### Overview of the Poisson's ratio, c-axis thermal expansion coefficient at 300 K and Young's modulus of crystals that contain germanium

I computed the Poisson's ratio, c-axis thermal expansion coefficient at 300 K and Young's modulus of 11 crystals that contain germanium at the PET-OMAD-S level with UPET, and the table below summarizes the values.

| crystal | Poisson's ratio | c-axis thermal expansion coefficient at 300 K (×10⁻⁶/K) | Young's modulus (GPa) |
|---|---|---|---|
| CaGaGeH (P3m1) | 0.243 | 61 | 83.13 |
| SiGe2Sn (P-4m2) | 0.294 | 21 | 73.58 |
| BaScGeH (P-6m2) | 0.247 | 44 | 70.56 |
| BaGe2 (CdI2 type) | 0.243 | 9 | 70.11 |
| SiGe (P3m1) | 0.250 | 5 | 113.97 |
| GeSiC2 (P-4m2) | 0.183 | 4 | 371.87 |
| Si7Ge (R3m) | 0.258 | 2 | 123.60 |
| CaGe2 (CdI2 type) | 0.277 | 7 | 69.37 |
| Si2GeSn (P-4m2) | 0.266 | 7 | 92.16 |
| CdGeN2 (R-3m) | 0.325 | 1 | 192.65 |
| SiGe (P-3m1) | 0.246 | 0 | 116.17 |

The c-axis thermal expansion coefficient at 300 K and the Young's modulus mostly move in opposite directions in this table: a larger c-axis thermal expansion coefficient at 300 K usually goes with a lower Young's modulus. For CaGaGeH and CaGe2, the trend is reversed: CaGaGeH has the larger c-axis thermal expansion coefficient at 300 K of the two (61 ×10⁻⁶/K and 7 ×10⁻⁶/K), but the Young's modulus of CaGaGeH (83.13 GPa) is higher than that of CaGe2 (69.37 GPa). Likewise, GeSiC2 does not follow the trend when compared with SiGe (P-3m1). With a c-axis thermal expansion coefficient at 300 K of 4 ×10⁻⁶/K, GeSiC2 exceeds the 0 ×10⁻⁶/K of SiGe (P-3m1), while its Young's modulus (371.87 GPa) is higher than the 116.17 GPa found for SiGe (P-3m1). The smallest c-axis thermal expansion coefficient at 300 K in this set is that of SiGe (P-3m1) (0 ×10⁻⁶/K), and the largest is that of CaGaGeH (61 ×10⁻⁶/K).